The following table gives density, bulk modulus, transverse speed of sound and volume per atom for 7 crystals of the Cu3Au type that contain silver. These are calculated values, obtained with VASP 6.6.1 at the r2SCAN level.

| crystal | density (g/cm³) | bulk modulus (GPa) | transverse speed of sound (km/s) | volume per atom (Å³) |
|---|---|---|---|---|
| AgPt3 | 18.4 | 222.6 | 1.922 | 15.67 |
| Cu3Ag | 9.6 | 145.4 | 2.281 | 12.97 |
| Ag3Pt | 12.9 | 137.0 | 1.731 | 16.67 |
| NiAg3 | 10.2 | 123.7 | 1.763 | 15.53 |
| CuAg3 | 10.1 | 115.5 | 2.007 | 15.94 |
| MnAg3 | 9.2 | 100.3 | 1.893 | 17.12 |
| InAg3 | 9.9 | 93.0 | 1.550 | 18.40 |

For transverse speed of sound, the extremes are Cu3Ag at 2.281 km/s and InAg3 at 1.550 km/s, the former being the highest and the latter the lowest in the table. On the whole, crystals with a higher transverse speed of sound have a smaller volume per atom. CuAg3 and NiAg3 are an exception: the transverse speed of sound of CuAg3 is higher (2.007 km/s against 1.763 km/s), but its volume per atom of 15.94 Å³ is larger than that of NiAg3 (15.53 Å³).